For 10 crystals that contain oxygen, the mean nearest-neighbour distance and band gap were calculated with r2SCAN. The calculations were done in GPAW. The table shows the results.

```
crystal            mean nearest-neighbour distance (Å)  band gap (eV)
Zr3SiO8 (P-43m)                                 1.9034           4.43
SrO (NiAs type)                                 2.5764           3.55
HfTiPb2O6 (I4mm)                                2.0562           2.60
Cs2HgO2 (I4/mmm)                                2.3531           2.58
BaSrPt2O6 (P-6m2)                               2.1824           2.04
Ag2SnPbO4 (P-6m2)                               2.1629           0.43
Ba2LaCu3O7 (Pmmm)                               2.1105           0.00
PtGeO2 (R-3m)                                   2.0382           0.00
K2ZrWO6 (P4/mmm)                                2.1251           0.00
MnO (rock salt)                                 2.2387           0.00
```

I could not find a clear trend between the band gap and the mean nearest-neighbour distance in this table.